Computed maximum gap near the Fermi level and maximum atomic spin moment for a set of point defects in crystals that contain germanium

This entry collects maximum gap near the Fermi level and maximum atomic spin moment for 8 point defects in crystals that contain germanium. The values come from HSE03 calculations carried out in VASP. The crystal structures were relaxed beforehand with r2SCAN.

| crystal | crystal structure | defect | max. gap near the Fermi level (eV) | max. spin moment of an atom (μB) |
|---|---|---|---|---|
| GeSnBi4Se8 | – | 12.5% Pb, sheet | 0.285 | 0.13 |
| SiGe | zinc blende | Zn-doped, cell of 54 atoms | 0.491 | 0.13 |
| SiGe5N8 | Pm | Ge vacancy (site 3 of 5), cell of 27 atoms | 1.221 | 0.62 |
| Si3Ge3N8 | Pm | Sb-doped, cell of 28 atoms | 1.865 | 0.22 |
| Si2GeSnO8 | Cmm2 | Si vacancy (site 1 of 2), cell of 23 atoms | 2.753 | 0.56 |
| LaYGeO5 | Pc | H interstitial, cell of 33 atoms | 2.971 | 0.20 |
| Mg4SiGeO8 | P3m1 | Mg vacancy (site 1 of 2), cell of 27 atoms | 4.242 | 0.39 |
| K2GeF6 | P-3m1 | K vacancy, cell of 26 atoms | 8.095 | 0.10 |

The largest maximum atomic spin moment here belongs to the Ge vacancy in SiGe5N8 (0.62 μB), and the smallest to the K vacancy in K2GeF6 (0.10 μB). The maximum atomic spin moment shows no obvious dependence on the maximum gap near the Fermi level across the table. Splitting the table, the 5 crystals that contain silicon give a mean maximum atomic spin moment of 0.38 μB, while the others give 0.14 μB.